### Crystals that contain gallium and their calculated band gap and effective hole mass

We consider 11 crystals that contain gallium. Their band gap and effective hole mass were calculated at the r2SCAN+D3(BJ) level with GPAW and are listed in the table. The calculations start from structures that had been relaxed with PBE. The mean atomic mass in the table is not a result of the calculations but follows directly from the formula.

| crystal | structure | mean atomic mass (u) | band gap (eV) | hole mass (mₑ) |
|---|---|---|---|---|
| Al4GaInSb6 | P3m1 | 85 | 0.49 | 0.169 |
| AlGaInAs3 | Cm | 73 | 0.73 | 0.153 |
| AlGa5As6 | C222 | 69 | 0.86 | 0.118 |
| Ga6As5P | Cm | 69 | 0.89 | 0.117 |
| GaBiO3 | R-3c | 65 | 2.79 | 1.020 |
| GaInP2 | P3m1 | 62 | 1.00 | 0.236 |
| Ga2AsP | P3m1 | 61 | 1.09 | 0.189 |
| GaP | wurtzite | 50 | 1.69 | 0.269 |
| GaAlP2 | P3m1 | 40 | 1.91 | 0.333 |
| GaBP2 | R3m | 36 | 0.71 | 0.261 |
| GaP3O9 | Cc | 24 | 5.55 | 3.720 |

A larger effective hole mass is mostly accompanied by a lower mean atomic mass in this set, though not in every case. GaBiO3 runs against this trend. Its effective hole mass is larger than that of GaBP2 (1.020 mₑ against 0.261 mₑ), yet its mean atomic mass is higher (65 u against 36 u). The effective hole mass ranges from 0.117 mₑ for Ga6As5P to 3.720 mₑ for GaP3O9.